For 11 crystals of three elements, the elastic constant C11 and maximum zone-centre phonon frequency without LO shift were calculated with MACE-MPA-0, using MACE. The results are given in the following table.

| crystal | structure | C11 (GPa) | max. phonon at Γ, no LO shift (cm⁻¹) |
|---|---|---|---|
| AuPd2Sn | P4/mmm | 164.5 | 170.56 |
| TiSbO3 | R3m | 163.3 | 439.07 |
| GaAlAs2 | R3m | 131.4 | 330.47 |
| Cd2PbS3 | P-3m1 | 93.4 | 257.91 |
| ScAuS2 | R-3m | 81.2 | 400.89 |
| ZrNbC2 | P-3m1 | 356.2 | 536.45 |
| PdIrGe | P6_3/mmc | 216.0 | 238.58 |
| SrRuO3 | cubic perovskite | 238.6 | 568.20 |
| MnZnTe2 | P-3m1 | 65.6 | 143.15 |
| Sr2AlO4 | I4/mmm | 168.6 | 542.44 |
| CsSnCl3 | cubic perovskite | 48.3 | 73.61 |

The maximum zone-centre phonon frequency without LO shift ranges from 73.61 cm⁻¹ for CsSnCl3 to 568.20 cm⁻¹ for SrRuO3. A higher elastic constant C11 mostly goes together with a higher maximum zone-centre phonon frequency without LO shift in this table. Compared with ScAuS2, AuPd2Sn has a higher elastic constant C11, 164.5 GPa against 81.2 GPa. Its maximum zone-centre phonon frequency without LO shift, however, is lower: 170.56 cm⁻¹ against 400.89 cm⁻¹. Another exception is found for PdIrGe and TiSbO3. Although PdIrGe has the higher elastic constant C11 (216.0 GPa, against 163.3 GPa for TiSbO3), its maximum zone-centre phonon frequency without LO shift of 238.58 cm⁻¹ is lower than that of TiSbO3, which is 439.07 cm⁻¹. The 3 crystals that contain oxygen have a mean maximum zone-centre phonon frequency without LO shift of 516.57 cm⁻¹. The others have a mean of 268.95 cm⁻¹.